Maximum atomic spin moments of crystals of space group P-3m1

Calculations with r2SCAN in VASP 6.6.1 gave maximum atomic spin moments for 14 crystals of space group P-3m1. The results are listed below. Before these calculations, the structures had been relaxed with PBE+U. Unlike the other values, the mean atomic mass is fixed by the formula.

```
crystal      mean atomic mass (u)  max. spin moment of an atom (μB)
Li6TiMn2F18                  20.0                              2.82
Na2MnF6                      23.9                              2.83
Na2CoO2F                     26.0                              0.00
Sr3TiV2O9                    37.1                              1.61
Sr3TiCr2O9                   37.2                              2.65
Rb3NaCo2F8                   39.2                              2.69
Mn2TlMo4O17                  40.4                              2.59
TiMn2Ag6F18                  42.5                              3.02
Sr3Nb2CrO9                   43.0                              2.63
Sr3Nb2FeO9                   43.2                              3.89
Ba3V2ZnO9                    48.2                              0.00
V2In4O7                      51.8                              0.00
TlNiSnO4                     63.7                              1.66
Ba3Ta2MnO9                   64.9                              4.52
```

No clear link between the mean atomic mass and the maximum atomic spin moment appears here. The crystals that contain vanadium number 3. Their maximum atomic spin moment is 0.54 μB on average, against 2.66 μB for the others. TlNiSnO4 and Ba3Ta2MnO9 almost match in mean atomic mass (63.7 u, 64.9 u). In maximum atomic spin moment they differ clearly (1.66 μB, 4.52 μB).